The following table holds calculated density and maximum zone-centre phonon frequency without LO shift for 12 crystals that contain sulfur. The calculations used MACE-MPA-0+D3(BJ) and were run in MACE 0.3.16.

\begin{tabular}{lrrr}
\hline
crystal & structure & density (g/cm³) & max. phonon at Γ, no LO shift (cm⁻¹) \\
\hline
Bi4Te3S3 & P2/m & 7.277 & 226.19 \\
HfSnSe2S2 & P2/m & 6.063 & 289.92 \\
Sn3Se4S2 & Cm & 5.537 & 290.50 \\
TiPtS4 & P2/m & 5.458 & 322.32 \\
Ba2SeS & P4/mmm & 4.653 & 148.58 \\
InS & R3m & 4.522 & 301.66 \\
VCu3S4 & P-43m & 4.072 & 426.55 \\
ZrHfTi2S8 & Pmm2 & 4.022 & 367.95 \\
AlGaS3 & R32 & 3.631 & 378.14 \\
LiNbS3 & R3c & 3.544 & 422.63 \\
NaNbS3 & R3c & 3.304 & 444.75 \\
TiZnAs2S8 & C2 & 3.300 & 392.30 \\
\hline
\end{tabular}

- As a tendency, the density is lower in those crystals whose maximum zone-centre phonon frequency without LO shift is higher.
- The tendency does not hold for HfSnSe2S2 and Ba2SeS. Although HfSnSe2S2 has a higher maximum zone-centre phonon frequency without LO shift (289.92 cm⁻¹, compared with 148.58 cm⁻¹), its density is higher: 6.063 g/cm³ against 4.653 g/cm³.
- VCu3S4 and AlGaS3 form a second exception: VCu3S4 has the higher maximum zone-centre phonon frequency without LO shift (426.55 cm⁻¹ against 378.14 cm⁻¹), yet its density is higher (4.072 g/cm³ against 3.631 g/cm³).
- The maximum zone-centre phonon frequency without LO shift ranges from 148.58 cm⁻¹ for Ba2SeS to 444.75 cm⁻¹ for NaNbS3.